## Films with (010) faces: minimum direct gap and mean nearest-neighbour distance

For 8 films with (010) faces I have put together the minimum direct gap and mean nearest-neighbour distance below. None of these numbers are measured. They come from r2SCAN+D3(BJ) calculations run in the unnamed plane-wave code.

| crystal | crystal structure | film | minimum direct gap (eV) | mean nearest-neighbour distance (Å) |
|---|---|---|---|---|
| In5AsP3N(010) | Imm2 | 8.2 Å | 0.59 | 2.418 |
| YGaIn2N4(010) | Cm | 5.4 Å | 0.82 | 2.009 |
| BaSe2(010) | C2/c | 7.2 Å | 1.05 | 2.679 |
| Si6As2N4O3(010) | – | 8 Å, As at the surface | 1.33 | 1.712 |
| SrAgBiSe3(010) | P2_1/m | 4.2 Å | 1.92 | 2.693 |
| SiGeO4(010) | Cmmm | 9.2 Å | 2.87 | 1.789 |
| YTaO4(010) | P2/c | 16.6 Å | 4.81 | 1.959 |
| KNa2Cl3(010) | Immm | 14.8 Å | 5.78 | 2.823 |

Of the crystals in the table, KNa2Cl3(010) has the largest mean nearest-neighbour distance (2.823 Å) and Si6As2N4O3(010) the smallest mean nearest-neighbour distance (1.712 Å). There is no clear pattern linking the mean nearest-neighbour distance to the minimum direct gap in these data.